### Crystals of space group Pmm2 that contain oxygen: computed minimum direct gaps

Calculations with LDA in SIESTA were carried out for 15 crystals of space group Pmm2 that contain oxygen, and the resulting minimum direct gaps are collected in the table. Prior to these calculations, the geometries were relaxed using another method, PBEsol. No calculation is needed for the mean atomic mass, which is fixed by the formula of each crystal.

\begin{tabular}{lrr}
\hline
crystal & mean atomic mass (u) & minimum direct gap (eV) \\
\hline
W3MoO12 & 52 & 0.2 \\
K2NbSbO6 & 39 & 1.3 \\
ZrHfGe2O6 & 51 & 1.9 \\
Nb2O5 & 38 & 2.0 \\
ZrSiGe2O6 & 36 & 2.3 \\
ZrTiPb2O6 & 65 & 2.3 \\
ZrTi2Pb3O9 & 64 & 2.3 \\
ZrHfPb2O6 & 78 & 2.4 \\
TaNbO5 & 51 & 2.4 \\
Mg2ScTaO6 & 37 & 2.5 \\
Ba2HfTiO6 & 60 & 2.7 \\
Rb2TaNbO6 & 54 & 2.8 \\
SrZr2PbO6 & 57 & 3.3 \\
BaSrZr2O6 & 50 & 3.4 \\
Zr3HfO8 & 48 & 4.1 \\
\hline
\end{tabular}

The smallest minimum direct gap is obtained for W3MoO12 (0.2 eV) and the largest minimum direct gap for Zr3HfO8 (4.1 eV). In this set of crystals, mean atomic mass and minimum direct gap do not appear to be related in any clear way.